Crystals with the fluorite structure and their calculated Fermi velocity and density of states near the Fermi level

We calculated the Fermi velocity and density of states near the Fermi level of 13 crystals with the fluorite structure with PBEsol, using Elk 10.4.9, and the results are collected in the following table. The mean atomic mass was obtained from the formula and not from the calculations.

```
crystal  mean Fermi velocity (×10⁵ m/s)  DOS within 0.2 eV of the Fermi level (states/eV per atom)  mean atomic mass (u)
PtSn2                               8.8                                                      0.347                   144
CoSi2                               7.5                                                      0.339                    38
LuH2                                7.2                                                      0.192                    59
NiSi2                               6.6                                                      0.296                    38
RuSi2                               5.6                                                      0.739                    52
LuI2                                4.4                                                      0.762                   143
TiAl2                               4.3                                                      0.651                    34
LuBr2                               3.8                                                      0.839                   112
CrSi2                               3.7                                                      0.971                    36
LuN2                                3.6                                                      1.225                    68
TiSi2                               3.5                                                      1.077                    35
NiPt2                               2.1                                                      1.492                   150
TcO2                                1.8                                                      1.256                    43
```

Among the crystals considered, NiPt2 has the highest density of states near the Fermi level (1.492 states/eV per atom) and LuH2 the lowest (0.192 states/eV per atom). In general, a higher Fermi velocity is accompanied by a lower density of states near the Fermi level. One departure from the trend involves PtSn2 and LuH2: PtSn2 has the higher Fermi velocity of the two (8.8 ×10⁵ m/s versus 7.2 ×10⁵ m/s) but the higher density of states near the Fermi level (0.347 states/eV per atom versus 0.192 states/eV per atom).